The following table covers 8 crystals of space group C2/m that contain silicon and gives their band gaps as calculated with optB88-vdW in CP2K 2026.2. Before these runs, PBE relaxes each crystal structure. The calculations do not produce the mean atomic mass. The formula determines it.

| crystal | mean atomic mass (u) | band gap (eV) |
|---|---|---|
| ZrHfCo4Si4 | 62 | 0.00 |
| NbW2Si6 | 70 | 0.00 |
| Hf3SiO8 | 58 | 2.71 |
| SiGe4 | 64 | 0.18 |
| WMoSi4 | 65 | 0.00 |
| SiSn3O8 | 43 | 1.11 |
| SiGe3O8 | 31 | 1.79 |
| Ti3SiO8 | 25 | 1.44 |

Crystals that contain oxygen, 4 in all, average 1.76 eV in band gap, against 0.04 eV for the remainder. A larger band gap usually goes with a lower mean atomic mass in this set. One exception is Hf3SiO8 compared with Ti3SiO8. Its band gap is larger (2.71 eV against 1.44 eV), while its mean atomic mass is higher (58 u against 25 u).